The density and formation energy of crystals of four elements

I ran PBE calculations in CP2K for 9 crystals of four elements, and the table gives the density and formation energy that came out of them.

| crystal | density (g/cm³) | formation energy (eV/atom) |
|---|---|---|
| MgTaZnRe (F-43m) | 11.629 | 0.189 |
| TaRuCN (R3m) | 11.745 | -0.372 |
| Zr3WSi5Ge3 (P2) | 6.843 | -0.384 |
| Zr4ZnGeC2 (P-6m2) | 6.408 | -0.720 |
| Ti3Pt3Si2Ge (P-62m) | 10.232 | -0.884 |
| K3PSe2S2 (Fmm2) | 2.507 | -0.942 |
| ScInCu2O4 (C2/m) | 5.263 | -1.707 |
| LaScIn2O6 (P-6m2) | 5.527 | -2.208 |
| NaLaZr2O6 (Fm-3m) | 5.154 | -3.056 |

As a tendency, the density and the formation energy rise together in this table. LaScIn2O6 and K3PSe2S2 go against this: with 5.527 g/cm³ against 2.507 g/cm³, LaScIn2O6 has the higher density, while its formation energy (-2.208 eV/atom) is lower than that of K3PSe2S2 (-0.942 eV/atom). The 3 crystals that contain oxygen have a mean density of 5.315 g/cm³, the others one of 8.227 g/cm³.

I should add that such calculations leave open whether each of these crystals can be made. Some of them exist only on paper.